Here you'll find 12 point defects in crystals that contain cadmium. For each, the distance to the site's neighbours, change in volume per atom and substitution energy were calculated with MACE-MPA-0 in MACE.

| crystal | crystal structure | defect | mean distance to neighbours (Å) | change in volume (%) | substitution energy (eV) |
|---|---|---|---|---|---|
| CdGeP2 | I-42d | Fe-doped, cell of 32 atoms | 2.27 | -2.60 | 0.8 |
| InCd2AgS4 | I-42m | Al-doped, cell of 40 atoms | 2.29 | -1.46 | -1.3 |
| CdAs2 | I4_122 | Sc-doped, cell of 24 atoms | 2.71 | -1.34 | -1.2 |
| Cd3Hg3Te4Se2 | Cm | Al-doped, cell of 24 atoms | 2.70 | -0.71 | -0.3 |
| Cd3HgS4 | Amm2 | Ag-doped, cell of 32 atoms | 2.56 | -0.37 | 0.4 |
| Mg2CdSe3 | Cc | P-doped, cell of 36 atoms | 2.46 | 0.10 | 1.7 |
| ZnCdSeS | P3m1 | Cu-doped, cell of 36 atoms | 2.44 | 0.14 | 1.4 |
| CdZnS2 | R3m | Al-doped, cell of 32 atoms | 2.33 | 0.26 | -0.1 |
| Cd2SeS | R3m | As-doped, +0.5% biaxial strain in the (0001) plane, cell of 28 atoms | 2.59 | 0.64 | 1.3 |
| CdSe | zinc blende | Bi-doped, cell of 32 atoms | 2.89 | 1.88 | 1.5 |
| CdSiP2 | I-42d | Te-doped, cell of 32 atoms | 2.73 | 2.11 | 0.6 |
| CdPtF6 | R-3 | In-doped, cell of 32 atoms | 2.10 | 4.48 | -3.9 |

For this set, the distance to the site's neighbours and the change in volume per atom look largely unrelated. The largest change in volume per atom in the table belongs to In-doped CdPtF6, at 4.48 %, and the smallest change in volume per atom belongs to Fe-doped CdGeP2, at -2.60 %. With a distance to the site's neighbours of 2.71 Å for Sc-doped CdAs2 and 2.73 Å for Te-doped CdSiP2, the two are almost level, yet their values of change in volume per atom differ clearly, at -1.34 % and 2.11 %. All defects here are neutral. Their energies refer to atoms exchanged with the pure elements.